The volume per atom, density and formation energy shown below were computed for 6 crystals that contain tellurium using PBE+D3(BJ) in the unnamed code. The column for mean atomic mass is derived from the chemical formula rather than from the calculations.

```
crystal            volume per atom (Å³)  density (g/cm³)  formation energy (eV/atom)  mean atomic mass (u)
BiSb3Te2Se3S (Cm)                28.471              6.4                      -0.194                109.84
InBiTe2S (R3m)                   28.688              7.1                      -0.311                122.21
Sb8Te9 (R-3m)                    31.338              6.6                      -0.113                124.85
HfTeSe (P3m1)                    26.566              8.0                      -1.065                128.35
Bi2Sb4Te7Se2 (Cm)                31.045              7.0                      -0.187                130.41
Pt3Te4Se2 (Cm)                   22.748             10.2                      -0.372                139.29
```

At one end of the range stands Sb8Te9, with a formation energy of -0.113 eV/atom, and at the other HfTeSe, with -1.065 eV/atom. On the whole, the volume per atom is larger where the formation energy is higher, although the trend is not strict.

An example of an exception is provided by BiSb3Te2Se3S and InBiTe2S. The formation energy is higher for BiSb3Te2Se3S (-0.194 eV/atom) than for InBiTe2S (-0.311 eV/atom), but the volume per atom is smaller for BiSb3Te2Se3S, at 28.471 Å³ against 28.688 Å³. Averaged over the 3 crystals that contain antimony, the formation energy is -0.165 eV/atom, while the remaining crystals average -0.583 eV/atom.